I computed the volume per atom, density and isotopically pure lattice thermal conductivity at 300 K for 6 crystals of space group I4/mmm that contain nitrogen with PET-MAD-S 1.6, using UPET 0.3.1, and collect the results in the following table. I obtained the mean atomic mass from the formula of each crystal, not from the calculations.

\begin{tabular}{lrrrr}
\hline
crystal & volume per atom (Å³) & density (g/cm³) & mean atomic mass (u) & lattice thermal conductivity at 300 K, single isotopes (W/(m K)) \\
\hline
Sr2ZnN2 & 18.9 & 4.716 & 53.7 & 5.8 \\
Zr2N2O & 17.8 & 4.227 & 45.3 & 21.0 \\
Hf2N2O & 17.4 & 7.645 & 80.2 & 18.3 \\
Ca2ZnN2 & 15.9 & 3.616 & 34.7 & 10.5 \\
Ti2N2O & 14.2 & 3.280 & 27.9 & 24.5 \\
Li2CN2 & 11.7 & 1.534 & 10.8 & 14.4 \\
\hline
\end{tabular}

I find the largest volume per atom for Sr2ZnN2 (18.9 Å³) and the smallest for Li2CN2 (11.7 Å³). Crystals with a larger volume per atom mostly have a higher density as well.

One counterexample is Sr2ZnN2 compared with Hf2N2O. Its volume per atom is larger (18.9 Å³ versus 17.4 Å³), while its density is lower (4.716 g/cm³ versus 7.645 g/cm³). The relation I rely on is that density equals mean atomic mass over volume per atom. In u and Å³ this ratio times 1.6605 is the density in g/cm³.